The defect formation energy and maximum shift of a host atom shown here for 16 nitrogen interstitials in crystals that contain nitrogen were obtained by calculation, with PET-OMAD-S as the method and UPET as the program.

| crystal | crystal structure | defect | defect formation energy (eV) | max. shift of a host atom (Å) |
|---|---|---|---|---|
| NbN | WC type | N interstitial, cell of 37 atoms | 6.281 | 0.624 |
| RuWN2 | P3m1 | N interstitial, cell of 33 atoms | 5.058 | 0.587 |
| TaN | WC type | N interstitial, cell of 37 atoms | 3.893 | 0.618 |
| TaNb3N4 | Pmm2 | N interstitial, cell of 33 atoms | 3.644 | 0.674 |
| Zr2HfN3 | P-3m1 | N interstitial, cell of 25 atoms | 3.307 | 0.298 |
| Zr3Hf2N5 | R-3m | N interstitial, cell of 31 atoms | 3.166 | 0.305 |
| VMoN2 | P-3m1 | N interstitial, cell of 37 atoms | 3.024 | 0.467 |
| ZrHfN2 | P-6m2 | N interstitial, cell of 37 atoms | 3.018 | 0.649 |
| HfTi2N3 | I4/mmm | N interstitial, cell of 31 atoms | 2.975 | 0.652 |
| MoN | P6_3/mmc | N interstitial, cell of 33 atoms | 2.615 | 0.490 |
| Zr3CN2 | P-3m1 | N interstitial, cell of 25 atoms | 2.478 | 0.173 |
| TaNbN2 | P-3m1 | N interstitial, cell of 37 atoms | 2.441 | 0.615 |
| Y3Sc2InN6 | Pmm2 | N interstitial, cell of 25 atoms | 1.739 | 0.626 |
| AlGa5P2N4 | P3m1 | N interstitial, cell of 37 atoms | 1.431 | 0.542 |
| Ta5NbN6 | Cm | N interstitial, cell of 25 atoms | 0.948 | 0.091 |
| Al3Ga3PN5 | P3m1 | N interstitial, cell of 37 atoms | −0.570 | 0.959 |

The highest defect formation energy in the table belongs to the N interstitial in NbN, at 6.281 eV, and the lowest to the N interstitial in Al3Ga3PN5, at −0.570 eV. Knowing the defect formation energy of a crystal in this table tells us little about its maximum shift of a host atom. Compare the N interstitial in Zr3CN2 with the N interstitial in TaNbN2. The defect formation energy is almost equal (2.478 eV against 2.441 eV), while the maximum shift of a host atom is 0.173 Å for the one and 0.615 Å for the other. We treat the defects as neutral, with energies for atoms exchanged with the pure elements.